### Crystals of space group Pm-3n: lattice parameter a and density

The table lists the lattice parameter a and density of 8 crystals of space group Pm-3n. All values were calculated with PBE in Quantum ESPRESSO 7.5.

```
crystal,a (Å),density (g/cm³)
V3Pt,4.81,10.398
Mo3Si,4.90,8.901
IrMo3,4.99,12.832
ReMo3,5.01,12.536
PtMo3,5.01,12.759
V3Pb,5.02,9.450
ReW3,5.04,19.160
Ti3Sb,5.22,6.194
```

Within this set, the lattice parameter a does not follow the density in any evident way. Of all crystals listed, ReW3 has the highest density (19.160 g/cm³). Ti3Sb has the lowest density (6.194 g/cm³).